Maximum atomic spin moments of crystals that contain titanium, calculated values

For this sheet I ran revTPSS calculations in VASP on 7 crystals that contain titanium. The table gives the resulting maximum atomic spin moments. I took the crystal structures from earlier relaxations with PBEsol. Unlike the other columns, the mean atomic mass comes from the formula and not from any calculation.

```
crystal              mean atomic mass (u)  max. spin moment of an atom (μB)
Ti2V3Ge3 (P6_3/mcm)                    58                             0.853
ZrTiNb2O8 (Pmm2)                       38                             0.660
TiV3O8 (P2/m)                          27                             1.160
TiCu2Pd (P4/mmm)                       70                             0.739
HfTi2NbO8 (P422)                       41                             0.753
SrTi2B2O7 (R32)                        26                             0.893
Ti3Fe3Sn2 (P-6m2)                      69                             2.063
```

No clear tendency links the maximum atomic spin moment to the mean atomic mass among these crystals. Among these crystals, the maximum atomic spin moment of Ti3Fe3Sn2 is largest, at 2.063 μB, while that of ZrTiNb2O8 is smallest, at 0.660 μB. Whether all of these crystals can be made is not something these calculations show, and some exist only on paper.